## Computed maximum zone-centre phonon frequency without LO shift and volume per atom for crystals that contain tin

For 6 crystals that contain tin, the following table gives the maximum zone-centre phonon frequency without LO shift and volume per atom as calculated with MS2 in VASP 6.6.1. We did not calculate the mean atomic mass. It is simply worked out from the chemical formula.

```
crystal               max. phonon at Γ, no LO shift (cm⁻¹)  mean atomic mass (u)  volume per atom (Å³)
GeSn (zinc blende)                                     238                    96                28.631
GeSnO4 (Cmmm)                                          801                    43                10.819
SnSe (rock salt)                                        69                    99                26.640
SnPbTe2 (R-3m)                                         110                   145                32.170
SnPbSe2 (R-3m)                                         143                   121                27.575
Mg2Sn (antifluorite)                                   214                    56                25.833
```

If you sort the crystals by mean atomic mass, the volume per atom generally climbs along with it, if not at every single step. SnSe goes against this: its mean atomic mass is higher than that of GeSn (99 u against 96 u), yet its volume per atom is smaller (26.640 Å³ against 28.631 Å³). Looking down the volume per atom column, the largest value belongs to SnPbTe2 (32.170 Å³) and the smallest to GeSnO4 (10.819 Å³).